## Calculated volume per atom, formation energy and density for crystals that contain antimony

Collected here are 16 crystals that contain antimony together with their volume per atom, formation energy and density, as calculated in GPAW with PBE. The mean atomic mass needs no calculation of the crystal, since it follows from the formula alone.

| crystal | structure | volume per atom (Å³) | mean atomic mass (u) | formation energy (eV/atom) | density (g/cm³) |
|---|---|---|---|---|---|
| Mn6AlBSb | P-6 | 12.6 | 54.35 | -0.020 | 7.173 |
| TiHgSbN | P3m1 | 24.3 | 96.06 | 0.177 | 6.569 |
| GeSnSb2Te5 | Cm | 33.2 | 119.21 | -0.108 | 5.957 |
| Ga2In2Sb3As | Cm | 31.3 | 101.16 | -0.155 | 5.363 |
| Ba3SrBiSb | Imm2 | 44.0 | 138.39 | -0.835 | 5.228 |
| In3SbAsP | Pm | 30.5 | 95.35 | -0.176 | 5.199 |
| InSbS2O2 | Cmmm | 18.0 | 55.45 | -0.696 | 5.123 |
| AlGa3Sb4 | P-43m | 29.9 | 90.40 | -0.171 | 5.013 |
| K2NbSbO6 | Fm-3m | 12.9 | 38.89 | -2.036 | 5.006 |
| AlGa3Sb2As2 | P3m1 | 26.8 | 78.69 | -0.241 | 4.870 |
| Ba3SrSb2 | Immm | 42.9 | 123.86 | -0.874 | 4.793 |
| SiSb | P6_3/mmc | 27.0 | 74.92 | 0.310 | 4.603 |
| CdSbS2Cl | Pnma | 24.4 | 66.75 | -0.603 | 4.535 |
| Si3Sb4 | P6_3/m | 32.8 | 81.61 | 0.374 | 4.131 |
| Al4SbAs2P | Amm2 | 24.4 | 51.31 | -0.398 | 3.490 |
| KSbP2O8 | R-3 | 14.9 | 29.23 | -1.941 | 3.250 |

Of the crystals in the table, Ba3SrBiSb has the largest volume per atom, at 44.0 Å³, while Mn6AlBSb has the smallest, at 12.6 Å³. Crystals with a higher mean atomic mass tend to have a larger volume per atom as well. TiHgSbN and SiSb provide a counterexample. The mean atomic mass of TiHgSbN is higher (96.06 u against 74.92 u), but the volume per atom of TiHgSbN is smaller (24.3 Å³ against 27.0 Å³). Among the crystals, 3 contain oxygen. Their volume per atom averages 15.3 Å³, while that of the others averages 29.5 Å³.